## Calculated values of mean nearest-neighbour distance, band gap and electron affinity for films that contain oxygen

We calculated the mean nearest-neighbour distance, band gap and electron affinity of 9 films that contain oxygen with PBEsol in the unnamed code. The table reports the results.

| crystal | crystal structure | film | mean nearest-neighbour distance (Å) | band gap (eV) | electron affinity (eV) |
|---|---|---|---|---|---|
| LaTaO4(110) | Cmc2_1 | 3.8 Å | 1.96 | 4.291 | 1.724 |
| SrHfO3(001) | Pnma | 8.6 Å | 2.10 | 3.610 | 2.218 |
| La3YO6(11-20) | P3m1 | 7.7 Å | 2.25 | 2.880 | 1.250 |
| TiO2(110) | Pbcn | 10.5 Å | 1.85 | 2.640 | 4.688 |
| YNbO4(100) | P2_1 | 15.3 Å | 1.99 | 2.596 | 4.236 |
| HfTiO4(001) | P2/c | 7.6 Å | 1.93 | 2.381 | 3.724 |
| BSbO4(110) | I4_1/amd | 6.7 Å | 1.60 | 1.468 | 6.593 |
| Ba2SnPbO6(100) | – | 9 Å, O at the surface | 2.16 | 0.495 | 5.438 |
| TiCrO4(100) | Pmn2_1 | 4.4 Å | 1.74 | 0.301 | 4.846 |

As a rule, a larger band gap goes with a smaller electron affinity, though the rule need not hold for every pair. Compare TiO2(110) with HfTiO4(001). The band gap is 2.640 eV for TiO2(110) and 2.381 eV for HfTiO4(001). The electron affinity, however, is 4.688 eV for TiO2(110) and 3.724 eV for HfTiO4(001), so it is larger for TiO2(110).